Calculated minimum direct gaps for crystals that contain nitrogen

The following 11 crystals that contain nitrogen were calculated with DD-RSH-CAM in VASP, and the table reports their minimum direct gaps. The crystal structures used here had previously been relaxed with PBEsol. The mean atomic mass given in the table is derived from the composition alone.

| crystal | mean atomic mass (u) | minimum direct gap (eV) |
|---|---|---|
| ScGaIn2N4 (R3m) | 50 | 2.430 |
| YScIn2N4 (R3m) | 52 | 2.485 |
| ScAlIn2N4 (R3m) | 45 | 2.892 |
| TiCdN2 (I-42d) | 47 | 3.935 |
| TiZnN2 (I-42d) | 35 | 4.064 |
| CaTiN2 (I-42d) | 29 | 4.244 |
| MgTiN2 (I-42d) | 25 | 4.307 |
| ZrSi5N8 (I-4) | 25 | 5.219 |
| HfSi5N8 (I-4) | 31 | 5.381 |
| Si5SnN8 (I-4) | 27 | 5.590 |
| Si5GeN8 (I-4) | 23 | 6.306 |

Taken as a whole, the entries with a larger minimum direct gap show a lower mean atomic mass in most cases. A case that does not fit is the comparison of HfSi5N8 (minimum direct gap 5.381 eV, mean atomic mass 31 u) with MgTiN2 (minimum direct gap 4.307 eV, mean atomic mass 25 u), where the larger minimum direct gap is accompanied by a higher mean atomic mass. The minimum direct gap is largest for Si5GeN8 and smallest for ScGaIn2N4, with values of 6.306 eV and 2.430 eV respectively.